# Density and volume per atom of crystals that contain tantalum

We report the density and volume per atom of 7 crystals that contain tantalum. The values were obtained from PET-OMAD-S calculations in UPET. The column for mean atomic mass is derived from the formula, not from the calculations.

| crystal | density (g/cm³) | mean atomic mass (u) | volume per atom (Å³) |
|---|---|---|---|
| TaNbSbAs (Imm2) | 10.323 | 117.63 | 18.9 |
| Ta8Au (I4/mmm) | 17.292 | 182.73 | 17.5 |
| TaMo (R-3m) | 14.064 | 138.45 | 16.3 |
| TaVO5 (Pmn2_1) | 5.747 | 44.56 | 12.9 |
| LaTaO4 (P-4m2) | 8.462 | 63.98 | 12.6 |
| TaC (WC type) | 14.155 | 96.48 | 11.3 |
| Ta3VN4 (P-6m2) | 13.314 | 81.23 | 10.1 |

Crystals with a higher density tend to have a higher mean atomic mass as well. A departure from this pattern appears for TaC and TaNbSbAs. The density is higher for TaC (14.155 g/cm³) than for TaNbSbAs (10.323 g/cm³), yet the mean atomic mass is lower for TaC (96.48 u) than for TaNbSbAs (117.63 u). The comparison of TaNbSbAs and TaC shows that atomic mass alone does not set the density. TaNbSbAs has the heavier atoms but also the larger volume per atom, at 18.9 Å³ against 11.3 Å³. Since density is mean atomic mass over volume per atom, the difference in volume decides the outcome. The density is highest for Ta8Au and lowest for TaVO5.